I ran PBE+SOC calculations in VASP for 7 crystals that contain oxygen. The table gives their band gaps. Before these calculations, the structures were relaxed with PBEsol. Unlike the other columns, the mean atomic mass is fixed by the formula.

\begin{tabular}{lrrr}
\hline
crystal & structure & mean atomic mass (u) & band gap (eV) \\
\hline
IrO2 & rutile & 74.74 & 0.000 \\
TiTeO4 & Cmmm & 39.91 & 0.758 \\
Cu2O & Pn-3m & 47.70 & 0.518 \\
RhO2 & rutile & 44.97 & 0.000 \\
Li2O & Pn-3m & 9.96 & 2.780 \\
Hf3NbO8 & Pm-3m & 63.03 & 0.000 \\
Si2SnO6 & C2 & 30.10 & 3.379 \\
\hline
\end{tabular}

Crystals with a higher mean atomic mass mostly have a smaller band gap. It is a tendency, not a strict rule. Compare Cu2O with RhO2. Cu2O has the higher mean atomic mass of the two, 47.70 u against 44.97 u. Its band gap is still larger, 0.518 eV against 0.000 eV.